# Calculated elastic constant C13, bulk modulus, Poisson's ratio and formation energy of crystals that contain aluminium

Consider the following 10 crystals that contain aluminium. Their elastic constant C13, bulk modulus, Poisson's ratio and formation energy were calculated using GPAW at the PBE level, and the results are given in the table.

```
crystal           C13 (GPa)  bulk modulus (GPa)  Poisson's ratio  formation energy (eV/atom)
AlCuO2 (R-3m)            84              168.85             0.30                       −2.02
AlNi (CsCl type)        139              160.87             0.31                       −0.66
NbAlC2 (P6_3mc)         101              159.03             0.32                        0.04
HfAl (P4/mmm)            81              111.21             0.26                       −0.35
AlInS3 (R3c)             46               81.26             0.30                       −0.76
Al2TlP3 (I-4m2)          53               70.27             0.27                       −0.34
Al2BSb2As (P3m1)         31               63.58             0.24                        0.04
AlInAs2 (P-4m2)          44               58.17             0.27                       −0.36
Al2SbAs (P3m1)           27               56.43             0.26                       −0.29
Al4BiSb3 (P-4m2)         33               46.11             0.25                       −0.11
```

The elastic constant C13 and the bulk modulus broadly rise together: the crystals with a higher elastic constant C13 are, for the most part, those with a higher bulk modulus. Compare AlNi with AlCuO2. The elastic constant C13 of AlNi is higher (139 GPa against 84 GPa), while its bulk modulus is lower (160.87 GPa against 168.85 GPa). Splitting the table, the mean elastic constant C13 is 30 GPa for the 3 crystals that contain antimony and 78 GPa for the remaining ones.